Crystals that contain oxygen and their calculated transverse speed of sound, Poisson's ratio, density and longitudinal speed of sound

Listed below are the transverse speed of sound, Poisson's ratio, density and longitudinal speed of sound of 10 crystals that contain oxygen, as calculated in VASP with BEEF-vdW.

```
crystal     structure  transverse speed of sound (km/s)  Poisson's ratio  density (g/cm³)  longitudinal speed of sound (km/s)
Sr2Sb2S3O2       C2/m                             2.101           0.3030            4.423                                3.95
Y2Sc2O         P4/mmm                             3.157           0.2408            4.304                                5.40
NbAlPb2O6       Fm-3m                             3.219           0.2780            8.385                                5.81
Ca3GeO          Pm-3m                             3.861           0.1590            3.212                                6.06
TiZn2GeO6          R3                             3.871           0.2899            5.569                                7.12
RuGeO4           Cmmm                             4.042           0.2874            6.289                                7.40
Ca6SiGeO2       Fm-3m                             4.110           0.1618            2.895                                6.47
Ca3SiO          Pm-3m                             4.405           0.1644            2.571                                6.95
Sr2NbAlO6       Fm-3m                             4.412           0.2374            5.334                                7.52
Ca2NbAlO6       Fm-3m                             4.915           0.2503            4.221                                8.52
```

- In most cases, a higher density is accompanied by a higher Poisson's ratio.
- The tendency does not hold for NbAlPb2O6 and Sr2Sb2S3O2. The density is 8.385 g/cm³ for NbAlPb2O6 and 4.423 g/cm³ for Sr2Sb2S3O2, but the Poisson's ratio of NbAlPb2O6, 0.2780, is lower than the 0.3030 of Sr2Sb2S3O2.
- The 4 crystals that contain calcium have a mean density of 3.225 g/cm³, against 5.717 g/cm³ for the remaining crystals.
- Of the crystals in the table, NbAlPb2O6 has the highest density (8.385 g/cm³) and Ca3SiO the lowest (2.571 g/cm³).

Calculations of this kind do not establish whether all of these crystals can be synthesised, and some of them exist only on paper.